## Density of states near the Fermi level and Fermi velocity in crystals that contain sodium

Here we collect the density of states near the Fermi level and Fermi velocity of 9 crystals that contain sodium. The values come from calculations with LDA, run in Elk. A separate relaxation with PBEsol gave the crystal structures used here. The formula alone gives the mean atomic mass. No calculation is needed for it.

| crystal | structure | mean atomic mass (u) | DOS within 0.2 eV of the Fermi level (states/eV per atom) | mean Fermi velocity (×10⁵ m/s) |
|---|---|---|---|---|
| Na2GaIn | F-43m | 57.6 | 0.228 | 7.500 |
| NaSr | CsCl type | 55.3 | 0.766 | 6.044 |
| NaVS2 | R-3m | 34.5 | 1.093 | 0.898 |
| Na2InPb | F-43m | 92.0 | 0.625 | 6.500 |
| NaVSe2 | R-3m | 58.0 | 1.106 | 0.902 |
| Na2InSn | F-43m | 69.9 | 0.595 | 6.707 |
| Na2AlIn | F-43m | 46.9 | 0.215 | 6.553 |
| NaBi | P4/mmm | 116.0 | 0.357 | 11.032 |
| NaHg2 | P6/mmm | 141.4 | 0.317 | 9.468 |

The density of states near the Fermi level ranges from 0.215 states/eV per atom for Na2AlIn to 1.106 states/eV per atom for NaVSe2. In most cases, a higher Fermi velocity comes with a lower density of states near the Fermi level. NaBi and Na2AlIn break the pattern. The Fermi velocity is 11.032 ×10⁵ m/s for NaBi and 6.553 ×10⁵ m/s for Na2AlIn. The density of states near the Fermi level is 0.357 states/eV per atom for NaBi and 0.215 states/eV per atom for Na2AlIn, so that of NaBi is higher.